Data for crystals that contain ruthenium: Poisson's ratio and transverse speed of sound

The table below lists the Poisson's ratio and transverse speed of sound of 16 crystals that contain ruthenium, as calculated with PBEsol in the unnamed code. Calculations of this kind do not show whether all of these crystals can be made, and some of them exist only on paper.

```
crystal        structure  Poisson's ratio  transverse speed of sound (km/s)
NbRuSi      half-Heusler           0.3729                              2.74
AlRu2Mo          Heusler           0.3381                              3.14
Ti3Ru               Cmcm           0.3343                              2.99
TaCuRhRu            P4mm           0.3278                              2.73
NbAlRhRu            P4mm           0.3207                              3.15
LuRu3Si2          P6/mmm           0.3120                              3.03
Ti2RuC2N           P-3m1           0.3102                              4.39
TiAlRu              I4mm           0.3022                              3.44
CuRu3              P-6m2           0.2913                              3.40
AlRhRuMo            P4mm           0.2853                              3.59
Al2Ru               Pnma           0.2830                              3.76
Ru4W                I4/m           0.2811                              3.49
Al4RhRu3           Im-3m           0.2767                              3.76
Al2Ru               Cmcm           0.2688                              3.91
NiRu5              P-6m2           0.2685                              3.81
Sr3Ti2RuO9         P-3m1           0.2631                              4.34
```

A higher Poisson's ratio tends to go with a lower transverse speed of sound in this table. This does not hold for Ti2RuC2N and Ru4W. The Poisson's ratio of Ti2RuC2N is higher (0.3102 against 0.2811), but its transverse speed of sound is higher (4.39 km/s against 3.49 km/s). LuRu3Si2 (Poisson's ratio 0.3120, transverse speed of sound 3.03 km/s) and Ti2RuC2N (Poisson's ratio 0.3102, transverse speed of sound 4.39 km/s) agree closely in the first property but not in the second. The lowest transverse speed of sound is obtained for TaCuRhRu, with 2.73 km/s, and the highest for Ti2RuC2N, with 4.39 km/s.